This table contains calculated band gaps for 7 crystals of space group C222_1. Method: PBE. Code: SIESTA 5.4.2. The atomic positions and cell shapes come from an earlier relaxation with PBEsol. The mean atomic mass is fixed by the formula and does not depend on the calculations.

| crystal | band gap (eV) | mean atomic mass (u) |
|---|---|---|
| SiCO4 | 6.488 | 17 |
| SiGeO4 | 4.149 | 27 |
| GeO2 | 3.346 | 35 |
| NaLiGa2Se4 | 2.027 | 61 |
| BaTiO3 | 1.979 | 47 |
| Ti2Si3Ge | 0.000 | 42 |
| BaCaSi4 | 0.000 | 48 |

The table shows a broad inverse relation between band gap and mean atomic mass: a larger band gap usually accompanies a lower mean atomic mass. An exception is NaLiGa2Se4: its band gap is larger than that of Ti2Si3Ge (2.027 eV against 0.000 eV), yet its mean atomic mass is higher (61 u against 42 u). Averaged over the 4 crystals that contain oxygen, the band gap is 3.990 eV. The average over the others is 0.676 eV.